## Crystals that contain lithium: density of states near the Fermi level and net spin moment per atom

Calculations with PBE in CP2K 2026.2 gave the density of states near the Fermi level and net spin moment per atom of 7 crystals that contain lithium. The table shows the results. Before these calculations, the structures were relaxed with a different method, PBEsol. The formula alone gives the mean atomic mass. No calculation is needed for it.

```json
[
  {"crystal": "NaLiFe2Bi2", "structure": "P4mm", "mean atomic mass (u)": 93.26, "DOS within 0.2 eV of the Fermi level (states/eV per atom)": 0.3, "net moment per atom (μB)": 0.846},
  {"crystal": "Li2NbOsO6", "structure": "R-3", "mean atomic mass (u)": 39.30, "DOS within 0.2 eV of the Fermi level (states/eV per atom)": 0.4, "net moment per atom (μB)": 0.216},
  {"crystal": "LiTiTe2", "structure": "P-3m1", "mean atomic mass (u)": 77.50, "DOS within 0.2 eV of the Fermi level (states/eV per atom)": 0.5, "net moment per atom (μB)": 0.180},
  {"crystal": "KLiMoCl6", "structure": "F-43m", "mean atomic mass (u)": 39.41, "DOS within 0.2 eV of the Fermi level (states/eV per atom)": 0.5, "net moment per atom (μB)": 0.222},
  {"crystal": "LiFeAs", "structure": "P4/nmm", "mean atomic mass (u)": 45.90, "DOS within 0.2 eV of the Fermi level (states/eV per atom)": 0.6, "net moment per atom (μB)": 0.000},
  {"crystal": "LiMnBi2", "structure": "P4/nmm", "mean atomic mass (u)": 119.96, "DOS within 0.2 eV of the Fermi level (states/eV per atom)": 0.7, "net moment per atom (μB)": 0.866},
  {"crystal": "Li3VTe4", "structure": "Pm-3m", "mean atomic mass (u)": 72.77, "DOS within 0.2 eV of the Fermi level (states/eV per atom)": 0.9, "net moment per atom (μB)": 0.526}
]
```

The lowest density of states near the Fermi level belongs to NaLiFe2Bi2 (0.3 states/eV per atom). The highest belongs to Li3VTe4 (0.9 states/eV per atom). We find no clear link between the mean atomic mass and the density of states near the Fermi level here.

Calculations of this kind cannot tell whether each crystal can be made. Some of them are known only on paper.